# The minimum direct gap, density and effective electron mass of crystals of space group Cmc2_1 that contain nitrogen

This table covers 10 crystals of space group Cmc2_1 that contain nitrogen. For each, the minimum direct gap, density and effective electron mass were computed with PBEsol. Quantum ESPRESSO was used.

| crystal | minimum direct gap (eV) | density (g/cm³) | electron mass (mₑ) |
|---|---|---|---|
| Ti3N2O3 | 1.82 | 4.01 | 1.26 |
| Zr3N2O3 | 2.83 | 5.13 | 1.17 |
| Ti2SN2 | 1.40 | 2.93 | 0.96 |
| Ti2N2O | 2.18 | 2.86 | 0.91 |
| Ti2SeN2 | 0.94 | 3.70 | 0.89 |
| LiSi2N3 | 5.50 | 2.99 | 0.80 |
| YAl2N3 | 2.35 | 4.13 | 0.59 |
| Si3N2O3 | 3.19 | 3.67 | 0.59 |
| Si2N2O | 4.95 | 2.78 | 0.46 |
| Ge3N2O3 | 1.38 | 5.62 | 0.21 |

At the top of the range in effective electron mass stands Ti3N2O3, with 1.26 mₑ. At the bottom stands Ge3N2O3, with 0.21 mₑ. The minimum direct gap and the effective electron mass are not related in any clear way here. A close pair in minimum direct gap is formed by Ti2SN2 and Ge3N2O3, with 1.40 eV and 1.38 eV. In effective electron mass they are clearly apart: 0.96 mₑ and 0.21 mₑ.